## Volume per atom and density of crystals of the CdI2 type

Table lists 6 crystals of the CdI2 type with volume per atom and density, calculated with PBE in GPAW. Mean atomic mass: taken from the formula, not computed. PBE usually gives volumes slightly larger than measured, and so densities slightly too low.

| crystal | volume per atom (Å³) | mean atomic mass (u) | density (g/cm³) |
|---|---|---|---|
| TiS2 | 20.9 | 37.33 | 2.97 |
| ZrSe2 | 28.3 | 83.06 | 4.88 |
| TaSe2 | 24.2 | 112.96 | 7.76 |
| PdTe2 | 25.2 | 120.54 | 7.93 |
| HfTe2 | 32.3 | 144.56 | 7.44 |
| PtTe2 | 25.8 | 150.09 | 9.67 |

Range of density: from 2.97 g/cm³ for TiS2 to 9.67 g/cm³ for PtTe2. Crystals with a higher density mostly have a higher mean atomic mass as well. Exception: TaSe2 has the higher density (7.76 g/cm³ vs 7.44 g/cm³ for HfTe2), but its mean atomic mass is lower (112.96 u vs 144.56 u). HfTe2 is the less dense of the two even though its atoms are heavier. The reason is space: the volume per atom is 32.3 Å³ for HfTe2, against 24.2 Å³ for TaSe2. The 3 crystals that contain tellurium average 8.35 g/cm³ in density. The others average 5.20 g/cm³.